**A comparison of gap between filled and empty levels and maximum atomic spin moment among point defects in crystals that contain magnesium**

This screening covered 6 point defects in crystals that contain magnesium. Their gap between filled and empty levels and maximum atomic spin moment were computed with TPSS in VASP 6.6.1 and are collected in the table. Before these calculations, all structures were relaxed with a different method, PBE.

```
crystal     crystal structure                                                                                      defect  gap between filled and empty levels (eV)  max. spin moment of an atom (μB)
MgCO3                    R-3c                                                           Li interstitial, cell of 41 atoms                                     1.582                              0.37
CsMgCl3              P6_3/mmc                                                           Cs interstitial, cell of 31 atoms                                     0.643                              0.13
MgZnF4                   Cmmm  F vacancy (next to 2 Mg and 1 Zn), −2% biaxial strain in the (001) plane, cell of 23 atoms                                     0.462                              0.27
MgSiN2                 Pna2_1                                                                                     12.5% O                                     0.243                              0.23
MgZn2CdO4                  Pm                                                                                      25% Cu                                     0.000                              0.60
CaMg2S3O12             P6_3/m                                                                  Li-doped, cell of 36 atoms                                     0.000                              0.06
```

We see no consistent pattern linking gap between filled and empty levels to maximum atomic spin moment among these crystals. MgZn2CdO4 with 25% Cu has the largest maximum atomic spin moment in the set, at 0.60 μB, while the smallest maximum atomic spin moment belongs to Li-doped CaMg2S3O12, at 0.06 μB.